The effective electron mass and volume per atom shown here for 11 crystals that contain strontium come from LAK calculations run in VASP 6.6.1. The mean atomic mass isn't a calculated result. It follows directly from the formula.

| crystal | structure | electron mass (mₑ) | volume per atom (Å³) | mean atomic mass (u) |
|---|---|---|---|---|
| SrSc2TiO6 | R32 | 1.2 | 13.0 | 32 |
| SrTiGa2O6 | R32 | 1.1 | 11.3 | 37 |
| BaSrZrTiO6 | F-43m | 0.7 | 13.7 | 46 |
| Sr2ZrTiO6 | Fm-3m | 0.7 | 13.4 | 41 |
| BaSrScSbO6 | R3 | 0.6 | 13.8 | 49 |
| Sr2ZrHfO6 | P4/mmm | 0.5 | 14.3 | 54 |
| SrPbO3 | Imma | 0.4 | 15.3 | 69 |
| Sr4Se3S | Pm-3m | 0.4 | 30.7 | 77 |
| SrSnO3 | Imma | 0.3 | 13.5 | 51 |
| Sr2AlSbO6 | Fm-3m | 0.3 | 11.9 | 42 |
| Sr2CaSbN | P4/mmm | 0.2 | 27.0 | 70 |

The effective electron mass ranges from 0.2 mₑ for Sr2CaSbN up to 1.2 mₑ for SrSc2TiO6. The effective electron mass and the mean atomic mass mostly move in opposite directions, so a larger effective electron mass usually means a lower mean atomic mass. Compare Sr2ZrHfO6 with Sr2AlSbO6. Although the effective electron mass of Sr2ZrHfO6 is larger (0.5 mₑ against 0.3 mₑ), its mean atomic mass is higher, at 54 u against 42 u. The mean effective electron mass is 0.9 mₑ across the 4 crystals that contain titanium, compared with 0.4 mₑ across the others.